Take 12 point defects in crystals that contain copper. Their distance to the site's neighbours, change in volume per atom and maximum atomic spin moment were worked out with PBE in the unnamed plane-wave code, and that is what the table shows.

```
crystal,crystal structure,defect,mean distance to neighbours (Å),change in volume (%),max. spin moment of an atom (μB)
Fe2Ni2CuAu,Pm,16.7% Zn,2.618,-1.284,2.67
Cu4SiGeO8,I-4,6.25% N,1.763,-0.441,0.57
Co2Cu3,R-3m,25% Ni,2.522,-0.287,1.64
AlCuSnO4,Imma,4.17% N,1.892,-0.149,0.26
LaInCu2O4,C2/m,"6.25% N, +2% biaxial strain in the (001) plane",1.784,-0.030,0.32
GaInCu2O4,P-3m1,"Pt-doped, cell of 32 atoms",2.008,0.283,0.20
NiCu3,Fm-3m,"Fe-doped, cell of 32 atoms",2.490,0.510,2.73
LaCuO2,R-3m,"P-doped, cell of 32 atoms",2.122,0.759,0.19
Ba2NaCu2AgO4,P-1,"Pd-doped, cell of 30 atoms",1.976,1.040,0.45
Cu2As2O7,C2,25% Ag,2.130,2.204,0.58
CoNiCu2,Cm,25% Pt,2.584,3.175,1.73
Be3CuO4,Amm2,"Cl-doped, cell of 32 atoms",2.170,5.219,0.48
```

Of all the crystals here, the distance to the site's neighbours is largest for Fe2Ni2CuAu with 16.7% Zn (2.618 Å) and smallest for Cu4SiGeO8 with 6.25% N (1.763 Å). The distance to the site's neighbours and the maximum atomic spin moment go the same way on the whole, in that the larger the one, the larger the other, as a rule rather than without fail. Compare P-doped LaCuO2 with Cu4SiGeO8 with 6.25% N. The distance to the site's neighbours is larger for P-doped LaCuO2 (2.122 Å against 1.763 Å), but the maximum atomic spin moment of P-doped LaCuO2 is smaller (0.19 μB against 0.57 μB). Co2Cu3 with 25% Ni and Fe-doped NiCu3 have nearly the same distance to the site's neighbours, 2.522 Å and 2.490 Å, yet their maximum atomic spin moments are clearly apart, at 1.64 μB and 2.73 μB. Of the crystals here, 8 contain oxygen. Their mean distance to the site's neighbours is 1.981 Å, against 2.554 Å for the others.